Each row is one of 10 crystals that contain oxygen. The columns give the effective hole mass, band gap and effective electron mass. These were calculated in GPAW with RPBE. The crystal structures were relaxed beforehand with a different method, PBE.

| crystal | hole mass (mₑ) | band gap (eV) | electron mass (mₑ) |
|---|---|---|---|
| Zn3CdO4 (Cm) | 0.3 | 0.4 | 0.10 |
| TaNb2VO10 (Pm) | 2.6 | 1.5 | 2.19 |
| Li2Al2SiGe3O12 (P1) | 2.4 | 3.8 | 0.46 |
| HfGeO4 (Cmmm) | 1.8 | 1.6 | 0.33 |
| Hf2SiGeO8 (Immm) | 1.7 | 1.6 | 0.40 |
| Li2TaNbO6 (P4/m) | 1.8 | 2.1 | 0.47 |
| LiNbO3 (R-3c) | 1.9 | 2.5 | 0.60 |
| SiGeO4 (Pmn2_1) | 1.3 | 2.6 | 0.35 |
| NbNO (I4_1md) | 0.5 | 1.2 | 0.41 |
| Si2GeSnO8 (Pmmm) | 1.6 | 1.6 | 0.28 |

The effective hole mass is largest for TaNb2VO10 (2.6 mₑ) and smallest for Zn3CdO4 (0.3 mₑ). Crystals with a larger effective hole mass mostly have a larger effective electron mass. Compare HfGeO4 and NbNO. HfGeO4 has a larger effective hole mass, 1.8 mₑ against 0.5 mₑ. Yet its effective electron mass is smaller, 0.33 mₑ against 0.41 mₑ. Split the table into the 3 crystals that contain lithium and the rest. The mean effective hole mass is 2.0 mₑ for the first group and 1.4 mₑ for the second.